The table below lists the lattice parameter a and band gap of 7 crystals of space group P-6 that contain tellurium, calculated with PBEsol in VASP 6.6.1.

```json
[
  {"crystal": "LiY3TeSeS3", "a (Å)": 9.307, "band gap (eV)": 1.565},
  {"crystal": "NaY3TeSeS3", "a (Å)": 9.540, "band gap (eV)": 1.336},
  {"crystal": "Ba2MgTe3", "a (Å)": 8.398, "band gap (eV)": 1.212},
  {"crystal": "KY3TeSeS3", "a (Å)": 9.750, "band gap (eV)": 1.057},
  {"crystal": "Ba2FeTe3", "a (Å)": 8.153, "band gap (eV)": 0.000},
  {"crystal": "Ba2CuTe3", "a (Å)": 7.903, "band gap (eV)": 0.000},
  {"crystal": "Ti6FeTeS", "a (Å)": 6.977, "band gap (eV)": 0.000}
]
```

The lattice parameter a was largest for KY3TeSeS3 (9.750 Å) and smallest for Ti6FeTeS (6.977 Å). As a tendency, a larger band gap went with a larger lattice parameter a in this table. The trend did not hold for LiY3TeSeS3 and KY3TeSeS3: LiY3TeSeS3 had the larger band gap (1.565 eV, against 1.057 eV for KY3TeSeS3), but its lattice parameter a, 9.307 Å, was smaller than that of KY3TeSeS3, 9.750 Å. The 3 crystals that contain selenium had a mean lattice parameter a of 9.532 Å, the others one of 7.858 Å. The lattice parameter a rose steadily along LiY3TeSeS3 9.307 Å, NaY3TeSeS3 9.540 Å, KY3TeSeS3 9.750 Å, a series in which one element was replaced by the next one down its group.

Band gaps from PBEsol tend to be smaller than measured band gaps.